The data set covers 17 crystals that contain hafnium. Their transverse speed of sound, Young's modulus and bulk modulus are computed values, from MACE-MPA-0 calculations run in MACE 0.3.16. Whether each of these crystals can be made is not shown by the calculations, and some of them exist only on paper.

```
crystal        structure  transverse speed of sound (km/s)  Young's modulus (GPa)  bulk modulus (GPa)
HfTaNbN3            I4mm                             3.049                    303              331.52
ZrHfTa2Nb2N6          Cm                             3.816                    417              316.58
HfTa3NbC5             Cm                             2.369                    188              271.22
Hf2CrCN2          I4/mmm                             3.308                    324              249.93
Hf2V2N3              R3m                             3.016                    252              229.69
Hf2NbIrO8           Cmm2                             2.989                    207              214.37
Hf2CrN3             C2/c                             2.892                    253              210.71
HfNbO4              Cmmm                             3.169                    199              210.05
HfFeH2              Cmmm                             2.257                    156              190.99
La4Zr3HfO14         R-3m                             3.604                    213              165.80
Hf2TiTaO8             P2                             2.377                    115              161.06
Ba4ZrHf2TiO12     P4/mmm                             3.652                    236              158.34
Hf2TiWO8            C222                             2.458                    121              155.40
ZrHf2NiSi4            Pm                             2.720                    154              136.86
HfWO5                 C2                             2.796                    165              120.98
ZrHf2TaO8           Pmm2                             2.097                     63              120.42
ScHfAlGa            Imma                             2.837                    143               92.26
```

Of the crystals listed, ZrHf2TaO8 has the lowest Young's modulus (63 GPa) and ZrHfTa2Nb2N6 the highest (417 GPa). On the whole, Young's modulus and transverse speed of sound rise together: where the Young's modulus is higher, the transverse speed of sound tends to be higher as well.

HfTa3NbC5 and ScHfAlGa go against this tendency. The Young's modulus of HfTa3NbC5 is higher (188 GPa compared with 143 GPa), but its transverse speed of sound, at 2.369 km/s, is lower than the 2.837 km/s of ScHfAlGa. The same holds for Hf2CrN3 compared with HfNbO4: although the Young's modulus of Hf2CrN3 (253 GPa) is higher than that of HfNbO4 (199 GPa), the transverse speed of sound of Hf2CrN3 is lower, at 2.892 km/s against 3.169 km/s.